**Young's modulus, longitudinal speed of sound and transverse speed of sound of crystals of space group P2/m**

We begin with a table of 15 crystals of space group P2/m and their Young's modulus, longitudinal speed of sound and transverse speed of sound. The values come from calculations with MACE-MPA-0, carried out in MACE 0.3.16.

| crystal | Young's modulus (GPa) | longitudinal speed of sound (km/s) | transverse speed of sound (km/s) |
|---|---|---|---|
| ZnSnPb2Te4 | 38 | 2.84 | 1.389 |
| AlAgPt2W12 | 254 | 4.84 | 2.275 |
| HfCd4SnO8 | 118 | 4.93 | 2.360 |
| ZnFe6Ge | 126 | 5.16 | 2.429 |
| Fe2CoNi | 137 | 5.21 | 2.469 |
| HfTa2NbN4 | 170 | 5.59 | 2.165 |
| ScInCu2O4 | 95 | 5.60 | 2.567 |
| Y2GaInN4 | 147 | 5.74 | 2.885 |
| Hf2TiWN4 | 280 | 5.76 | 2.914 |
| AlAgPt2Mo12 | 210 | 5.79 | 2.638 |
| Ni5Pd | 226 | 5.81 | 3.025 |
| Zr4Hf4SiCN6 | 293 | 6.22 | 3.426 |
| HfTiNb2N4 | 311 | 7.07 | 3.618 |
| NbCrMo2N4 | 407 | 8.14 | 4.348 |
| YScAlN3 | 274 | 8.22 | 4.766 |

The Young's modulus of NbCrMo2N4, 407 GPa, is the highest in the table, while that of ZnSnPb2Te4, 38 GPa, is the lowest. If we compare the Young's modulus with the longitudinal speed of sound, we see a general tendency for a higher Young's modulus to come with a higher longitudinal speed of sound.

We should not read too much into this tendency. For AlAgPt2W12 the Young's modulus is 254 GPa and for ScInCu2O4 it is 95 GPa, so AlAgPt2W12 has the higher Young's modulus. Its longitudinal speed of sound, however, is lower, at 4.84 km/s against 5.60 km/s. The 7 crystals that contain nitrogen have a mean Young's modulus of 269 GPa, while the others average 150 GPa.